# Density and mean nearest-neighbour distance in crystals that contain indium

Here we compare density and mean nearest-neighbour distance for 15 crystals that contain indium. The values come from calculations with r2SCAN, run in the unnamed plane-wave code. Mean atomic mass needs no calculation. The formula alone gives it.

```
crystal           structure  mean atomic mass (u)  density (g/cm³)  mean nearest-neighbour distance (Å)
Ga3InSb3As             Amm2                  95.5            5.482                                2.620
InAuSn                 R-3m                 143.5            9.766                                2.846
InBi2N3               P-3m1                  95.8           10.323                                2.457
In2CoF4              I4/mmm                  52.1            5.232                                2.257
InCu6Sn                Pmm2                  76.9            8.541                                2.554
In6Ni                P4/mmm                 106.8            7.568                                2.817
In2Ni4CuAg               Pm                  79.5            9.652                                2.563
Al3In3Sb2AsP3            P1                  69.7            4.448                                2.502
In4CdAs4Se              R3m                  95.0            5.519                                2.630
In2NiO4              spinel                  50.3            6.622                                2.055
InCu4Au               F-43m                  94.3           11.167                                2.600
LiIn2Ag              P4/mmm                  86.1            7.164                                3.033
In2Sn          antifluorite                 116.1            6.266                                3.106
Ti4In2BO              P-3m1                  56.0            6.055                                2.357
GaIn2Sb3               P3m1                 110.8            5.555                                2.746
```

Mean nearest-neighbour distance and mean atomic mass tend to move together. Where the mean nearest-neighbour distance is larger, the mean atomic mass is mostly higher. LiIn2Ag goes against this. Its mean nearest-neighbour distance is larger than that of InBi2N3, 3.033 Å against 2.457 Å. Yet its mean atomic mass is lower: 86.1 u against 95.8 u. The largest mean nearest-neighbour distance belongs to In2Sn (3.106 Å). The smallest mean nearest-neighbour distance belongs to In2NiO4 (2.055 Å).